### Computed defect formation energy and maximum shift of a host atom for point defects in crystals that contain selenium

Using MACE, MACE-MPA-0+D3(BJ) calculations were carried out for 8 point defects in crystals that contain selenium. The table holds their calculated defect formation energy and maximum shift of a host atom.

```
crystal	crystal structure	defect	defect formation energy (eV)	max. shift of a host atom (Å)
GeSb2Te2Se2	–	Ge-on-Sb antisite (next to 6 Te), sheet, cell of 28 atoms	-0.132	0.129
Pt2SnSe3S3	P3m1	Pt vacancy (next to 6 S), cell of 35 atoms	3.544	0.272
Al2SeS	P-6m2	S interstitial, cell of 73 atoms	-1.237	0.732
Cd5SeS4	R3m	O interstitial, cell of 31 atoms	-0.264	0.890
Cd3Hg3Se4S2	P3m1	S vacancy (next to 4 Cd), cell of 35 atoms	2.756	0.894
Bi4Te3Se3	Pm	Bi vacancy (site 3 of 8), cell of 39 atoms	2.203	1.151
In4TeSe2S	P3m1	In vacancy (site 2 of 4), cell of 31 atoms	2.738	1.522
K2Se3	Cmc2_1	Se interstitial, cell of 31 atoms	2.067	2.438
```

Of all entries, the Pt vacancy in Pt2SnSe3S3 gave the highest defect formation energy (3.544 eV) and the S interstitial in Al2SeS the lowest (-1.237 eV). Sorting by the maximum shift of a host atom did not bring the defect formation energy into any clear order here. For the O interstitial in Cd5SeS4 the maximum shift of a host atom was 0.890 Å and the defect formation energy -0.264 eV. For the S vacancy in Cd3Hg3Se4S2 the maximum shift of a host atom was close, at 0.894 Å, but the defect formation energy was 2.756 eV. All defects were treated as neutral. Defect energies were computed for atoms exchanged with the pure elements.